Calculations with G0W0+BSE in VASP were carried out for 6 crystals of space group R3m. The table gives the resulting exciton binding energy, energy of the first bright exciton and refractive index at 589 nm with excitons. The atomic positions and cell parameters were fixed at the result of a preceding relaxation with HSE06+D3. Unlike the other columns, the mean atomic mass is derived from the formula alone and was not calculated.

| crystal | mean atomic mass (u) | binding energy of the lowest direct exciton (eV) | first bright exciton (eV) | refractive index at 589 nm, with excitons |
|---|---|---|---|---|
| MoH3F3 | 22 | 2.309 | 3.2 | 2.07 |
| AgCN | 45 | 1.162 | 5.1 | 1.81 |
| SeCO | 36 | 3.780 | 6.6 | 1.62 |
| TeCO | 52 | 2.812 | 5.5 | 1.73 |
| CuCN | 30 | 1.205 | 3.5 | 2.07 |
| AuCN | 74 | 0.864 | 4.8 | 2.01 |

A higher refractive index at 589 nm with excitons mostly goes together with a lower energy of the first bright exciton in this table.